### Calculated density, maximum zone-centre phonon frequency without LO shift and mean nearest-neighbour distance for crystals that contain sulfur

The density, maximum zone-centre phonon frequency without LO shift and mean nearest-neighbour distance shown here were obtained from SevenNet-0 calculations in SevenNet for 8 crystals that contain sulfur.

```
crystal            density (g/cm³)  max. phonon at Γ, no LO shift (cm⁻¹)  mean nearest-neighbour distance (Å)
Rb2Al2SO3 (R-3m)               3.1                                932.68                                2.232
Mg5HgSe2S4 (P3m1)              3.4                                337.45                                2.499
HfSO5 (Pnma)                   4.3                               1219.85                                1.605
SrZrS2F2 (P4mm)                4.6                                407.71                                2.511
Ag2GeTeS2 (Imm2)               5.1                                348.26                                2.415
Sn3Te2S (P-3m1)                5.9                                185.42                                3.074
TaTeS (F-43m)                  7.6                                328.87                                2.594
Bi4TeSO4 (Cmmm)                9.0                                438.71                                2.546
```

At the top end, the density of Bi4TeSO4 was 9.0 g/cm³. At the bottom end was Rb2Al2SO3, with a density of 3.1 g/cm³. I found that a higher density usually went together with a larger mean nearest-neighbour distance. This did not hold for Bi4TeSO4 and Sn3Te2S. The density of Bi4TeSO4 was higher, 9.0 g/cm³ against 5.9 g/cm³, yet its mean nearest-neighbour distance was smaller, 2.546 Å against 3.074 Å.